# Band gap and density of crystals that contain lithium

Calculated band gap and density are tabulated for 16 crystals that contain lithium. Calculations were done with PBE in VASP 6.6.1.

| crystal | band gap (eV) | density (g/cm³) |
|---|---|---|
| BaLiF3 (cubic perovskite) | 6.7 | 5.106 |
| Na5LiF6 (C2/m) | 6.3 | 2.675 |
| LiNbGeO5 (Pnma) | 3.5 | 4.143 |
| Li2HfMoO6 (R3) | 2.5 | 5.862 |
| LiTaNbAgO6 (R3) | 2.3 | 6.724 |
| NaLi2N3O6 (Imm2) | 2.2 | 2.046 |
| Li3AuO3 (P4_2/mnm) | 1.9 | 5.766 |
| Li4GeS3O (Cmc2_1) | 1.9 | 2.375 |
| LiBiTe2 (R-3m) | 1.1 | 6.524 |
| LiNbN2 (R-3m) | 0.9 | 5.064 |
| LiCuBrF (R3m) | 0.8 | 3.860 |
| LiAgGeO3 (Pmm2) | 0.6 | 4.647 |
| Li2InPd (F-43m) | 0.0 | 5.935 |
| LiCuPO4 (R-3) | 0.0 | 3.405 |
| LiNiP (Pnma) | 0.0 | 4.269 |
| Ca2Li2SbAs (Pmm2) | 0.0 | 3.371 |

Averaged over the 3 crystals that contain fluorine, the band gap is 4.6 eV. Over the remaining crystals it is 1.3 eV. The band gap and the density appear unrelated here.

With PBE, calculated band gaps usually fall below measured values.